Below you will find 16 films with (110) faces with their mean nearest-neighbour distance and surface energy, all of them computed with MACE-MPA-0 in MACE.

\begin{tabular}{lrrrr}
\hline
crystal & crystal structure & film & mean nearest-neighbour distance (Å) & surface energy (J/m²) \\
\hline
RbKIBr(110) & P4/mmm & 3.5 Å & 3.530 & 0.097 \\
Al2Cu(110) & Immm & 6.8 Å & 2.653 & 0.638 \\
ZnSnP2(110) & I-42d & 6.0 Å & 2.412 & 0.672 \\
Ga2Cu(110) & antifluorite & 6.1 Å & 2.535 & 0.739 \\
AlPt(110) & P4/mmm & 9.0 Å & 2.616 & 0.833 \\
MnRhP4(110) & P2/m & 4.8 Å & 2.210 & 0.898 \\
ZnO(110) & zinc blende & 8.0 Å & 1.952 & 0.946 \\
MnNiSb(110) & half-Heusler & 4.1 Å & 2.470 & 1.060 \\
TiAlAg2(110) & P4/mmm & 8.4 Å & 2.747 & 1.148 \\
ScNbGa2(110) & P4/mmm & 8.2 Å & 2.804 & 1.266 \\
Ni3Pd(110) & Pmmm & 4.1 Å & 2.474 & 1.581 \\
Fe2PdPt(110) & Pmmm & 6.5 Å & 2.640 & 1.629 \\
RuSi(110) & CsCl type & 8.2 Å & 2.503 & 1.728 \\
TaAl5Rh4(110) & P4/mmm & 4.2 Å & 2.559 & 1.901 \\
HfTaC2(110) & P4/mmm & 9.0 Å & 2.218 & 1.943 \\
Ta(110) & bcc & 11.6 Å & 2.827 & 2.205 \\
\hline
\end{tabular}

The surface energy does not follow the mean nearest-neighbour distance in any obvious pattern here. Of all the crystals here, RbKIBr(110) has the largest mean nearest-neighbour distance (3.530 Å), while ZnO(110) has the smallest (1.952 Å).